Crystals of space group Cmcm that contain oxygen: formation energy and band gap

We have now calculated the formation energy and band gap for 10 crystals of space group Cmcm that contain oxygen, using PBEsol in GPAW, and the results are collected in the table. The mean atomic mass is not a calculated result. It follows directly from the formula.

```
crystal   mean atomic mass (u)  formation energy (eV/atom)  band gap (eV)
Ge3N2O3                  36.74                      -0.916            1.8
NiHO2                    22.92                      -0.926            0.0
SrCuTeO                  73.69                      -1.089            0.0
SrCuSeO                  61.53                      -1.279            0.0
SrCuSO                   49.81                      -1.384            0.0
ScBiSO2                  63.60                      -1.966            1.4
Li4GeO4                  18.27                      -1.995            4.0
NaMgVO4                  23.18                      -2.442            3.6
La3NbO7                  56.51                      -3.361            2.9
LaY2NbO7                 47.42                      -3.438            3.0
```

The formation energy ranges from -3.438 eV/atom for LaY2NbO7 up to -0.916 eV/atom for Ge3N2O3. Where the formation energy is higher, the band gap is usually smaller. A case that breaks the pattern is Ge3N2O3 next to SrCuSO. Its formation energy is higher, -0.916 eV/atom compared with -1.384 eV/atom, and still its band gap is larger, 1.8 eV compared with 0.0 eV. Here is the formation energy along one group: SrCuSO -1.384 eV/atom, SrCuSeO -1.279 eV/atom, SrCuTeO -1.089 eV/atom. It increases at every step.